For this table we took 6 films that contain tellurium and ran PBEsol calculations in VASP 6.6.1 to get their band gap, mean nearest-neighbour distance and net spin moment per atom.

```
crystal	crystal structure	film	band gap (eV)	mean nearest-neighbour distance (Å)	net moment per atom (μB)
Sm2TeO2(101)	I4/mmm	3.8 Å	0.00	2.3538	2.021
Tl2FeGeTe4(100)	I-42m	4.1 Å	0.00	2.7974	0.500
Mn3FeTe4(10-10)	P-3m1	10.6 Å	0.00	2.6338	1.567
CrGeTe2(001)	Pnnm	4.0 Å	0.00	2.7108	1.000
PrSbTe(100)	P4/nmm	4.3 Å	0.00	2.9978	0.667
MnZnTe2(11-20)	R3m	8.7 Å	0.19	2.6131	1.250
```

The largest mean nearest-neighbour distance in the table belonged to PrSbTe(100) (2.9978 Å), and the smallest mean nearest-neighbour distance belonged to Sm2TeO2(101) (2.3538 Å). There was a rough trend the other way round: a larger net spin moment per atom tended to come with a smaller mean nearest-neighbour distance. Take Mn3FeTe4(10-10) and MnZnTe2(11-20). Mn3FeTe4(10-10) had a larger net spin moment per atom (1.567 μB vs. 1.250 μB) but a larger mean nearest-neighbour distance (2.6338 Å vs. 2.6131 Å), which went against the trend.